VASP 6.6.1 was used to compute the band gap on the k-point mesh and net spin moment per atom of 10 crystals that contain chromium with r2SCAN. The table collects the results. These calculations start from structures that were already relaxed with PBE+U. Gaps under 0.1 eV are given as zero. The mean atomic mass is not a calculated result. It follows directly from each formula.

```
crystal      structure  gap on the k-point mesh (eV)  net moment per atom (μB)  mean atomic mass (u)
CaCr4O7           C2/c                           0.2                      1.00                 30.00
CrNi2O5           Cmcm                           0.0                      0.50                 31.17
SrLiCrF6         P-31c                           3.5                      0.33                 28.95
Na4Cr3FeO8          C2                           1.4                      0.12                 26.99
Ca2CrReO6        Fm-3m                           0.0                      0.10                 41.44
Ba3ZnCrO6         R-3c                           0.0                      0.00                 56.85
BaSrCr2O6     P6_3/mmc                           0.0                      0.00                 42.49
Cr3AlFe2O8          C2                           0.7                      0.00                 30.19
Sr6Y2Cr4O15         C2                           0.9                      0.00                 42.65
Ca2CrRuO6       P4/mmm                           0.0                      0.00                 32.92
```

There is a clear trend. A larger net spin moment per atom tends to come with a lower mean atomic mass. A few crystals may break it. The tendency does not hold for Ca2CrReO6 and Cr3AlFe2O8. With 0.10 μB against 0.00 μB, Ca2CrReO6 has the larger net spin moment per atom, but with 41.44 u against 30.19 u, its mean atomic mass is higher.